### Table of band gaps for crystals that contain tellurium

Calculations with PBE, carried out in FLEUR, gave the band gaps of 7 crystals that contain tellurium shown in the table. The values of mean atomic mass were taken from the formulas and were not part of the computed results.

| crystal | mean atomic mass (u) | band gap (eV) |
|---|---|---|
| ZnBe2CdTeSe3 (Pmm2) | 70.04 | 0.97 |
| MgTe (zinc blende) | 75.95 | 2.34 |
| Ge2TeS (Cm) | 76.23 | 0.69 |
| Zn2TeSe (R3m) | 84.33 | 0.50 |
| NaSc2HgTe4 (P4/mmm) | 102.99 | 0.00 |
| Pb3TeSe2 (C2/m) | 151.19 | 0.52 |
| HgPbTe2 (R3m) | 165.75 | 0.24 |

On the whole, the mean atomic mass and the band gap moved in opposite directions: crystals whose mean atomic mass was higher mostly had a smaller band gap. For MgTe and ZnBe2CdTeSe3, the relation was reversed: MgTe had the higher mean atomic mass (75.95 u, compared with 70.04 u), yet its band gap (2.34 eV) was larger than that of ZnBe2CdTeSe3 (0.97 eV). It should be kept in mind that PBE tends to give band gaps below the measured values.